# Comparing elastic constant C13, formation energy and elastic constant C44 among crystals that contain lead

Below, 9 crystals that contain lead are compared by their elastic constant C13, formation energy and elastic constant C44, each calculated with PET-MAD-S 1.6 as implemented in UPET 0.3.1.

```json
[
  {"crystal": "BaPbCl2F2", "structure": "R-3m", "C13 (GPa)": 29.43, "formation energy (eV/atom)": -2.5605, "C44 (GPa)": 12},
  {"crystal": "Cd2PbSe2S", "structure": "P-3m1", "C13 (GPa)": 46.66, "formation energy (eV/atom)": -0.6750, "C44 (GPa)": 30},
  {"crystal": "Lu6ZnPbC2", "structure": "P4/mmm", "C13 (GPa)": 42.53, "formation energy (eV/atom)": -0.6031, "C44 (GPa)": 61},
  {"crystal": "SnPb4Te5", "structure": "I4/mmm", "C13 (GPa)": 5.38, "formation energy (eV/atom)": -0.4751, "C44 (GPa)": 10},
  {"crystal": "Ge2PbSe3", "structure": "P-3m1", "C13 (GPa)": 41.81, "formation energy (eV/atom)": -0.3000, "C44 (GPa)": 48},
  {"crystal": "Si2PbN4", "structure": "R3m", "C13 (GPa)": 57.87, "formation energy (eV/atom)": -0.1804, "C44 (GPa)": 87},
  {"crystal": "Cu2HgPbTe4", "structure": "I-42m", "C13 (GPa)": 39.49, "formation energy (eV/atom)": -0.1626, "C44 (GPa)": 14},
  {"crystal": "RbInPbP2", "structure": "P-4m2", "C13 (GPa)": 10.35, "formation energy (eV/atom)": -0.1590, "C44 (GPa)": 0},
  {"crystal": "SnPbP2", "structure": "P-6m2", "C13 (GPa)": 17.20, "formation energy (eV/atom)": 0.1859, "C44 (GPa)": 30}
]
```

Among these crystals, Si2PbN4 has the highest elastic constant C44 at 87 GPa, while RbInPbP2 has the lowest at 0 GPa. Looking down the table, the crystals with a higher elastic constant C44 mostly show a higher elastic constant C13 as well. Not every crystal follows this pattern. Compare Ge2PbSe3 and Cd2PbSe2S, whose elastic constant C44 values are 48 GPa and 30 GPa, respectively. Although the elastic constant C44 of Ge2PbSe3 is higher, its elastic constant C13 (41.81 GPa) is lower than that of Cd2PbSe2S (46.66 GPa).